**Computed shear modulus, elastic constant C44 and transverse speed of sound of crystals that contain oxygen**

We calculated the shear modulus, elastic constant C44 and transverse speed of sound of 12 crystals that contain oxygen with PET-OMat-S, using UPET, and the results are collected in the table.

```
crystal                    shear modulus (GPa)  C44 (GPa)  transverse speed of sound (km/s)
LaTiBi2O6 (R3)                           25.56         25                              1.83
AlInAu2O4 (R-3m)                         41.81         23                              2.11
LaEuP2O8 (I-4m2)                         40.81         44                              2.90
Fe3TeO6 (R3)                             49.87         45                              3.01
Al2SnPbO6 (Fm-3m)                        77.31         94                              3.26
BaNbO3 (cubic perovskite)                84.03         72                              3.61
NiO (R-3m)                               89.84        100                              3.70
Ni3SO6 (R3)                              81.15         67                              3.88
ScAl2RuO6 (R3)                           80.63         81                              4.06
KTaO3 (cubic perovskite)                120.93         97                              4.21
WO3 (P6/mmm)                            110.39         58                              4.24
Cr2AlGaO6 (R3)                          109.63        114                              4.68
```

As a rule, though not a strict one, the crystals with a higher shear modulus are also those with a higher transverse speed of sound. The tendency does not always hold. For BaNbO3 the shear modulus is 84.03 GPa, for ScAl2RuO6 it is 80.63 GPa. The transverse speed of sound of BaNbO3 is 3.61 km/s, which is lower than the 4.06 km/s of ScAl2RuO6.

KTaO3 and Cr2AlGaO6 also fail to follow the pattern. The values 120.93 GPa and 109.63 GPa give KTaO3 the higher shear modulus, but KTaO3 reaches a transverse speed of sound of 4.21 km/s, which is lower than the 4.68 km/s of Cr2AlGaO6. Of all the crystals listed, KTaO3 has the highest shear modulus (120.93 GPa) and LaTiBi2O6 the lowest (25.56 GPa).

A calculation of this kind does not establish that each crystal can be made, and some of these are known only on paper.